Fermi velocity and density of states near the Fermi level for a set of crystals that contain tungsten

The Fermi velocity and density of states near the Fermi level in the following table are calculated values. They were obtained with r2SCAN in VASP 6.6.1 for 8 crystals that contain tungsten. For the structure relaxation, PBEsol was used, which is not the method behind the values shown here. The mean atomic mass in the table is not a result of the calculations. It follows directly from the chemical formula.

```json
[
  {"crystal": "WB2", "structure": "P6/mmm", "mean Fermi velocity (×10⁵ m/s)": 7.895, "DOS within 0.2 eV of the Fermi level (states/eV per atom)": 0.435, "mean atomic mass (u)": 68},
  {"crystal": "W2Mo", "structure": "I4/mmm", "mean Fermi velocity (×10⁵ m/s)": 7.618, "DOS within 0.2 eV of the Fermi level (states/eV per atom)": 0.463, "mean atomic mass (u)": 155},
  {"crystal": "RuWN2", "structure": "R-3m", "mean Fermi velocity (×10⁵ m/s)": 5.575, "DOS within 0.2 eV of the Fermi level (states/eV per atom)": 0.585, "mean atomic mass (u)": 78},
  {"crystal": "NiWSi2", "structure": "P4/mmm", "mean Fermi velocity (×10⁵ m/s)": 5.109, "DOS within 0.2 eV of the Fermi level (states/eV per atom)": 0.422, "mean atomic mass (u)": 75},
  {"crystal": "CoW2", "structure": "Fmmm", "mean Fermi velocity (×10⁵ m/s)": 5.045, "DOS within 0.2 eV of the Fermi level (states/eV per atom)": 0.506, "mean atomic mass (u)": 142},
  {"crystal": "VWN2", "structure": "P-6m2", "mean Fermi velocity (×10⁵ m/s)": 4.468, "DOS within 0.2 eV of the Fermi level (states/eV per atom)": 0.475, "mean atomic mass (u)": 66},
  {"crystal": "TiW", "structure": "Cmmm", "mean Fermi velocity (×10⁵ m/s)": 4.323, "DOS within 0.2 eV of the Fermi level (states/eV per atom)": 1.275, "mean atomic mass (u)": 116},
  {"crystal": "TiCuRuW", "structure": "P4mm", "mean Fermi velocity (×10⁵ m/s)": 3.558, "DOS within 0.2 eV of the Fermi level (states/eV per atom)": 0.613, "mean atomic mass (u)": 99}
]
```

Of all crystals in the table, WB2 has the highest Fermi velocity (7.895 ×10⁵ m/s), and TiCuRuW has the lowest Fermi velocity (3.558 ×10⁵ m/s). The density of states near the Fermi level and the Fermi velocity tend to move in opposite directions in this table, although not every pair of crystals follows the pattern. One exception is W2Mo, whose density of states near the Fermi level of 0.463 states/eV per atom is higher than the 0.422 states/eV per atom of NiWSi2, whilst its Fermi velocity, 7.618 ×10⁵ m/s, is higher than 5.109 ×10⁵ m/s.